This table contains calculated values of substitution energy and density of states near the Fermi level for 11 aluminium-doped crystals. All calculations were done in SIESTA using PBE.

```
crystal    crystal structure                      defect  substitution energy (eV)  DOS within 0.4 eV of the Fermi level (states/eV per atom)
YSc5N6                 P-3m1  Al-doped, cell of 36 atoms                     2.481                                                       0.03
SiGe4C                  P3m1  Al-doped, cell of 24 atoms                     0.315                                                       0.14
Mg2SnPCl3             P4/mmm  Al-doped, cell of 28 atoms                    −0.848                                                       0.14
CuAsS                   Pnma  Al-doped, cell of 24 atoms                    −0.477                                                       0.15
W2MoSi6                 C2/m  Al-doped, cell of 27 atoms                     0.097                                                       0.17
CoNi3Si8              P4/mmm  Al-doped, cell of 48 atoms                     2.666                                                       0.25
Ag6SnSb                 Pmm2  Al-doped, cell of 32 atoms                    −0.100                                                       0.27
Ga3Te4                 Fd-3m  Al-doped, cell of 28 atoms                    −0.589                                                       0.31
LaIn5Ir               P4/mmm  Al-doped, cell of 28 atoms                     0.287                                                       0.38
Mo3Si                  Pm-3n  Al-doped, cell of 32 atoms                     0.239                                                       0.50
La3Sn             Cu3Au type  Al-doped, cell of 32 atoms                     1.215                                                       1.17
```

- The highest density of states near the Fermi level in the table is that of Al-doped La3Sn, 1.17 states/eV per atom, and the lowest is that of Al-doped YSc5N6, 0.03 states/eV per atom.
- A clear trend of the density of states near the Fermi level with the substitution energy is not found for these crystals.
- Separating the 3 crystals that contain tin from the others gives mean densities of states near the Fermi level of 0.53 states/eV per atom and 0.24 states/eV per atom, respectively.

The energies listed are for neutral defects, where atoms are exchanged with the pure elements.